Results for crystals that contain tellurium: mean nearest-neighbour distance, transverse speed of sound, shear modulus and elastic constant C33

We calculated the mean nearest-neighbour distance, transverse speed of sound, shear modulus and elastic constant C33 of 14 crystals that contain tellurium. The calculations used PBEsol and were run in VASP 6.6.1.

| crystal | mean nearest-neighbour distance (Å) | transverse speed of sound (km/s) | shear modulus (GPa) | C33 (GPa) |
|---|---|---|---|---|
| SrCa2Te3 (P-3m1) | 3.18 | 2.27 | 23.9 | 62 |
| CdPbTe2 (R-3m) | 3.07 | 1.59 | 20.1 | 69 |
| MgCd3Te4 (P-4m2) | 2.80 | 1.59 | 13.4 | 50 |
| MgTe (R3m) | 2.79 | 1.73 | 11.4 | 57 |
| Ga2TeS (R-3m) | 2.71 | 1.89 | 21.3 | 84 |
| Mg2Zn2CdTe5 (I-4m2) | 2.70 | 1.79 | 15.8 | 58 |
| Hg2TeSe (R3m) | 2.70 | 1.32 | 13.8 | 75 |
| LiAlCd2Te4 (I-42m) | 2.69 | 1.63 | 13.3 | 45 |
| Mg2AlAgTe4 (I-42m) | 2.69 | 1.73 | 13.7 | 53 |
| Au2HgSiTe4 (I-42m) | 2.64 | 1.42 | 15.7 | 63 |
| Mg2Cd2TeSe3 (P3m1) | 2.62 | 1.73 | 13.8 | 73 |
| Zn3Te2Se (P3m1) | 2.54 | 2.11 | 24.9 | 100 |
| Zn3HgTe2Se2 (P3m1) | 2.54 | 1.78 | 19.9 | 102 |
| Zn2Cd2TeSe3 (P3m1) | 2.53 | 1.84 | 19.0 | 100 |

The elastic constant C33 and the shear modulus tend to rise together. A higher elastic constant C33 usually comes with a higher shear modulus. An exception to the trend: Hg2TeSe has a higher elastic constant C33 than SrCa2Te3 (75 GPa against 62 GPa), but a lower shear modulus (13.8 GPa against 23.9 GPa).

Mg2Cd2TeSe3 and Mg2Zn2CdTe5 also break the trend. Mg2Cd2TeSe3 has the higher elastic constant C33 (73 GPa against 58 GPa), but its shear modulus is lower (13.8 GPa against 15.8 GPa). The 5 crystals that contain selenium have a mean elastic constant C33 of 90 GPa. The others have a mean of 60 GPa.